# Calculated elastic constant C13, elastic constant C33, elastic constant C12 and lattice parameter a of crystals of space group P4mm that contain nitrogen

This entry collects elastic constant C13, elastic constant C33, elastic constant C12 and lattice parameter a for 12 crystals of space group P4mm that contain nitrogen. The values come from PET-MAD-S 1.6 calculations carried out in UPET.

| crystal | C13 (GPa) | C33 (GPa) | C12 (GPa) | a (Å) |
|---|---|---|---|---|
| ScAl2GaN4 | 150 | 380.4 | 46 | 3.00 |
| YSc2InN4 | 104 | 265.5 | 68 | 3.29 |
| Ba2VBiN4 | 62 | 103.4 | 94 | 4.09 |
| Ba2VSbN4 | 64 | 157.7 | 96 | 4.09 |
| Zr2Nb2CN | 106 | 274.5 | 117 | 3.15 |
| ZrHfN2 | 81 | 484.3 | 191 | 3.22 |
| Nb2Si2CN | 150 | 327.0 | 193 | 3.17 |
| Zr3Nb3C2N4 | 87 | 437.5 | 196 | 3.21 |
| Nb2W2CN | 176 | 483.9 | 201 | 3.14 |
| Ti2TaWN2 | 166 | 167.6 | 203 | 3.05 |
| Ta3WMo4N4 | 140 | 436.5 | 220 | 3.08 |
| HfTi2NbN4 | 102 | 445.0 | 220 | 3.09 |

On the whole, the elastic constant C13 tends to be lower where the lattice parameter a is larger. The tendency does not hold for Nb2Si2CN and HfTi2NbN4. Although Nb2Si2CN has a larger lattice parameter a (3.17 Å, against 3.09 Å for HfTi2NbN4), its elastic constant C13 of 150 GPa is higher than the 102 GPa of HfTi2NbN4. The lattice parameter a of Zr2Nb2CN, 3.15 Å, is close to that of Nb2W2CN, 3.14 Å. Their elastic constant C13, however, is quite different, at 106 GPa and 176 GPa.